## Computed maximum shift of a host atom, defect formation energy and outward shift of the neighbours for point defects in crystals that contain ruthenium

Here we have 14 point defects in crystals that contain ruthenium, and for each one the table lists the maximum shift of a host atom, defect formation energy and outward shift of the neighbours, all calculated with PET-OMat-S in UPET.

```json
[
  {"crystal": "RuP4", "crystal structure": "P-1", "defect": "Ru-on-P antisite (site 1 of 6), cell of 30 atoms", "max. shift of a host atom (Å)": 0.1, "defect formation energy (eV)": 4.3, "mean outward shift of neighbours (Å)": 0.05},
  {"crystal": "YAlRu3Si", "crystal structure": "P-6m2", "defect": "Al-on-Y antisite, cell of 36 atoms", "max. shift of a host atom (Å)": 0.1, "defect formation energy (eV)": 3.2, "mean outward shift of neighbours (Å)": -0.04},
  {"crystal": "ZrNiRuSi2", "crystal structure": "I-4m2", "defect": "Ru vacancy, cell of 24 atoms", "max. shift of a host atom (Å)": 0.2, "defect formation energy (eV)": 1.2, "mean outward shift of neighbours (Å)": -0.24},
  {"crystal": "RuSe2", "crystal structure": "Pa-3", "defect": "Ru-on-Se antisite, cell of 24 atoms", "max. shift of a host atom (Å)": 0.1, "defect formation energy (eV)": 4.3, "mean outward shift of neighbours (Å)": -0.05},
  {"crystal": "CaRu2Ge2", "crystal structure": "I4/mmm", "defect": "Ca-on-Ru antisite, cell of 25 atoms", "max. shift of a host atom (Å)": 0.2, "defect formation energy (eV)": 1.9, "mean outward shift of neighbours (Å)": 0.24},
  {"crystal": "CoRu2Sn", "crystal structure": "Heusler", "defect": "Co-on-Sn antisite, cell of 32 atoms", "max. shift of a host atom (Å)": 0.3, "defect formation energy (eV)": 1.4, "mean outward shift of neighbours (Å)": -0.11},
  {"crystal": "V15Ru", "crystal structure": "Pm-3m", "defect": "V vacancy (site 2 of 4), cell of 31 atoms", "max. shift of a host atom (Å)": 0.1, "defect formation energy (eV)": 2.2, "mean outward shift of neighbours (Å)": -0.07},
  {"crystal": "Sc3AuRu2", "crystal structure": "P4/mmm", "defect": "Sc vacancy (13-fold site), cell of 23 atoms", "max. shift of a host atom (Å)": 0.1, "defect formation energy (eV)": 3.4, "mean outward shift of neighbours (Å)": -0.03},
  {"crystal": "Pt2Ru", "crystal structure": "Immm", "defect": "Ru vacancy, cell of 26 atoms", "max. shift of a host atom (Å)": 0.1, "defect formation energy (eV)": 0.9, "mean outward shift of neighbours (Å)": -0.02},
  {"crystal": "PtRu2", "crystal structure": "Immm", "defect": "Ru vacancy, cell of 26 atoms", "max. shift of a host atom (Å)": 0.1, "defect formation energy (eV)": 2.3, "mean outward shift of neighbours (Å)": 0.00},
  {"crystal": "AlRu", "crystal structure": "R-3m", "defect": "Ru vacancy, −1.5% biaxial strain in the (111) plane, cell of 31 atoms", "max. shift of a host atom (Å)": 0.1, "defect formation energy (eV)": 1.3, "mean outward shift of neighbours (Å)": 0.01},
  {"crystal": "RuMoP", "crystal structure": "P-62m", "defect": "Ru-on-Mo antisite, cell of 27 atoms", "max. shift of a host atom (Å)": 0.0, "defect formation energy (eV)": 0.2, "mean outward shift of neighbours (Å)": 0.00},
  {"crystal": "Al8Cu2PtRu", "crystal structure": "C222", "defect": "Al vacancy (next to 11 Al, 2 Cu and 2 Pt), cell of 35 atoms", "max. shift of a host atom (Å)": 0.3, "defect formation energy (eV)": 0.9, "mean outward shift of neighbours (Å)": -0.02},
  {"crystal": "NiRu3", "crystal structure": "P-6m2", "defect": "Ru-on-Ni antisite, +1% biaxial strain in the (0001) plane, cell of 36 atoms", "max. shift of a host atom (Å)": 0.0, "defect formation energy (eV)": 0.2, "mean outward shift of neighbours (Å)": 0.01}
]
```

As for defect formation energy and outward shift of the neighbours, I can't see a clear link between them in these numbers.

The defects are neutral, and their energies are for atoms exchanged with the pure elements.